# Notes on nitrogen vacancies: gap between filled and empty levels and maximum atomic spin moment

The table below covers 10 nitrogen vacancies. Its columns give the gap between filled and empty levels and maximum atomic spin moment. None of these values was measured. They come from LDA calculations in CP2K. The crystal structures were relaxed beforehand with a different method, PBE.

```
crystal	crystal structure	defect	gap between filled and empty levels (eV)	max. spin moment of an atom (μB)
Si3N4	P6_3/m	N vacancy (site 1 of 2), cell of 27 atoms	0.000	0.259
ZnAl6SnN8	Pm	N vacancy (site 4 of 6), cell of 31 atoms	0.000	0.428
AlB2N3	Cm	N vacancy (next to 1 B), cell of 29 atoms	0.203	0.240
Zr3Ge3N8	R3	N vacancy (next to 1 Ge and 2 Zr), cell of 27 atoms	0.022	0.400
Ca2NF	R-3m	N vacancy, cell of 27 atoms	0.123	0.154
AlN	wurtzite	N vacancy, cell of 47 atoms	0.073	0.409
Si3Ge3N8	Cc	N vacancy (site 2 of 8), cell of 27 atoms	0.132	0.435
Al5GaN6	P31m	N vacancy (site 3 of 3), cell of 35 atoms	0.000	0.322
ZnSiN2	R3m	N vacancy (next to 1 Si), cell of 27 atoms	0.000	0.261
SiGe5N8	I-4	N vacancy (next to 3 Ge), cell of 27 atoms	0.000	0.400
```

The N vacancy in ZnAl6SnN8 and the N vacancy in Si3Ge3N8 have nearly the same maximum atomic spin moment, 0.428 μB and 0.435 μB. Their gap between filled and empty levels differs clearly: 0.000 eV against 0.132 eV. There is no clear link between the maximum atomic spin moment and the gap between filled and empty levels here.